Crystals of space group C2/m and their density, volume per atom, minimum direct gap and formation energy

For 11 crystals of space group C2/m, this entry gives density, volume per atom, minimum direct gap and formation energy as obtained from PBE+D3(BJ) calculations in Quantum ESPRESSO.

| crystal | density (g/cm³) | volume per atom (Å³) | minimum direct gap (eV) | formation energy (eV/atom) |
|---|---|---|---|---|
| MgZnCl4 | 2.94 | 21.8 | 4.53 | −1.62 |
| CaCdCl4 | 3.10 | 26.2 | 3.79 | −1.87 |
| NaBiCl4 | 3.68 | 28.1 | 2.78 | −1.38 |
| BiBr3 | 5.26 | 35.4 | 2.69 | −0.98 |
| SbBr3 | 4.41 | 34.0 | 2.19 | −0.84 |
| AgBiCl4 | 4.59 | 27.6 | 1.67 | −0.88 |
| BiS2 | 6.53 | 23.2 | 1.23 | −0.44 |
| HgBiO2 | 9.46 | 19.4 | 1.16 | −0.79 |
| GaIn2Se3 | 5.97 | 24.8 | 1.04 | −0.47 |
| GaCuBr4 | 5.05 | 24.8 | 0.47 | −0.73 |
| Bi4TeSe5 | 7.78 | 29.0 | 0.24 | −0.35 |

Across these crystals, volumes per atom and densities vary without evident connection. Density is the mean atomic mass divided by the volume per atom. With the mass in u and the volume in Å³, multiplying by 1.6605 gives g/cm³. In this set the volume per atom is largest for BiBr3 (35.4 Å³) and smallest for HgBiO2 (19.4 Å³).